For 14 crystals that contain sodium, the mean nearest-neighbour distance, density, formation energy and band gap were calculated with WC, using Quantum ESPRESSO. The results are collected in the following table.

```
crystal,mean nearest-neighbour distance (Å),density (g/cm³),formation energy (eV/atom),band gap (eV)
Ba2NaReO6 (Fm-3m),2.124,6.833,-2.3714,2.01
Na4WMoO8 (F-43m),1.961,4.346,-2.1079,4.52
BaNaRePbO6 (F-43m),2.113,7.877,-1.9047,1.96
NaBr (rock salt),2.976,3.243,-1.6716,4.05
NaAgBrF (R3m),2.532,4.991,-1.3352,1.13
NaLiZnS2 (I-4m2),2.542,2.855,-1.0450,1.95
NaSbS2 (P4/mmm),2.689,4.112,-0.6033,0.00
Na2Cd3Te4 (P-43m),2.896,4.888,-0.4911,0.88
NaLiZn3Te4 (P-43m),2.677,5.013,-0.4747,1.25
Na2Zn3Te4 (P-43m),2.769,4.688,-0.3886,0.91
NaN3 (R-3m),1.519,1.808,-0.1406,4.03
NaIn2 (P6/mmm),3.089,5.408,-0.1273,0.00
NaP3 (R-3m),2.242,1.565,0.3001,0.75
NaAs3 (R-3m),2.451,3.088,0.3749,0.00
```

A similar band gap did not mean a similar formation energy. The crystals NaBr and NaN3 had a band gap of 4.05 eV and 4.03 eV, but a formation energy of -1.6716 eV/atom and -0.1406 eV/atom. In most cases, a crystal with a larger band gap than another had a lower formation energy.

One exception was NaN3: its band gap was larger than that of NaAgBrF (4.03 eV against 1.13 eV), yet its formation energy, -0.1406 eV/atom, was higher than the -1.3352 eV/atom of NaAgBrF. The tendency was likewise broken by Na2Zn3Te4 when set beside NaSbS2. Its band gap was larger, 0.91 eV as opposed to 0.00 eV for NaSbS2, while its formation energy was higher, -0.3886 eV/atom as opposed to -0.6033 eV/atom. The 3 crystals that contain oxygen had a mean band gap of 2.83 eV, the others one of 1.36 eV.